## Minimum direct gaps of crystals that contain calcium

We calculated the minimum direct gaps of 9 crystals that contain calcium with HSE06, using VASP. The results are summarized in the table. Structural relaxation was done beforehand, with PBEsol. The column for mean atomic mass needs no calculation, since the formula determines it.

```
crystal             minimum direct gap (eV)  mean atomic mass (u)
CaLi3GaTe4 (P-43m)                    1.441                  71.2
CaSe (rock salt)                      4.024                  59.5
CaBe2As2 (P-3m1)                      2.165                  41.6
BaCaMg4P4 (P2/m)                      1.984                  39.9
CaSc2Si2 (P4mm)                       1.026                  37.2
CaTiN2 (I-42d)                        3.850                  29.0
CaTiO3 (P4mm)                         4.469                  27.2
CaV2O6 (C2/m)                         4.529                  26.4
CaF2 (fluorite)                       9.757                  26.0
```

- The minimum direct gap ranges from 1.026 eV for CaSc2Si2 to 9.757 eV for CaF2.
- As a rule, the mean atomic mass is lower where the minimum direct gap is larger, though the trend is not strict.
- One exception is CaSe. Its minimum direct gap of 4.024 eV is larger than the 1.026 eV of CaSc2Si2, but its mean atomic mass, 59.5 u, is higher than that of CaSc2Si2, 37.2 u.